The table lists 10 crystals that contain tin with their formation energy and volume per atom. I calculated all values with PBEsol in GPAW 26.7.0.

\begin{tabular}{lrr}
\hline
crystal & formation energy (eV/atom) & volume per atom (Å³) \\
\hline
HfWGeSnO8 (Imm2) & -2.13 & 11.79 \\
WSnO5 (Cc) & -1.87 & 11.96 \\
Ni3Sn (Fm-3m) & -0.18 & 12.48 \\
CuAu2Sn3 (P6\_3/mcm) & -0.16 & 21.16 \\
Y2ZnPdSn4 (P4/mmm) & -0.59 & 21.78 \\
Mg2CdSnSe4 (P4/mmm) & -0.81 & 22.55 \\
Sn6O (P-31m) & -0.16 & 23.43 \\
InAgSn2 (P-3m1) & 0.03 & 25.29 \\
SiGeSn (Imma) & 0.11 & 25.46 \\
SiSn2Pb (P3m1) & 0.22 & 31.91 \\
\hline
\end{tabular}

Crystals with a higher formation energy mostly have a larger volume per atom as well, though not in every case. I note an exception in Ni3Sn and Mg2CdSnSe4. The formation energy is −0.18 eV/atom for Ni3Sn and −0.81 eV/atom for Mg2CdSnSe4, and the volume per atom is 12.48 Å³ and 22.55 Å³, so the volume per atom of Ni3Sn is smaller.

Caveat: calculations of this kind say nothing about whether all of these crystals can be made, and some have only been described on paper.